Calculated density and lattice parameter a of crystals of space group P-31m

The table below lists the density and lattice parameter a of 11 crystals of space group P-31m, calculated with r2SCAN+SOC in the unnamed code. As a quantity determined by the formula, the mean atomic mass is not among the calculated results.

```
crystal,density (g/cm³),a (Å),mean atomic mass (u)
V6CN2,6.08,4.92,38
W2C,16.87,5.22,127
Ta2N,15.68,5.29,125
Ta6CN2,15.47,5.32,125
Nb6CN2,8.07,5.34,66
SrBi2O6,6.93,5.57,67
MgZn5Te6,6.38,7.11,93
CaZn5Te6,6.20,7.16,94
MgZnTe2,5.70,7.21,86
Mg5ZnTe6,5.08,7.26,79
CaZnTe2,5.25,7.47,90
```

Of the crystals listed, CaZnTe2 has the largest lattice parameter a, at 7.47 Å, and V6CN2 has the smallest, at 4.92 Å. Across the table, the density is usually lower where the lattice parameter a is larger. Compared with V6CN2, Nb6CN2 has a larger lattice parameter a (5.34 Å versus 4.92 Å) but a higher density (8.07 g/cm³ versus 6.08 g/cm³), contrary to the general pattern. With almost equal lattice parameter a values of 5.32 Å and 5.34 Å, Ta6CN2 and Nb6CN2 nevertheless show distinctly different density values, 15.47 g/cm³ and 8.07 g/cm³.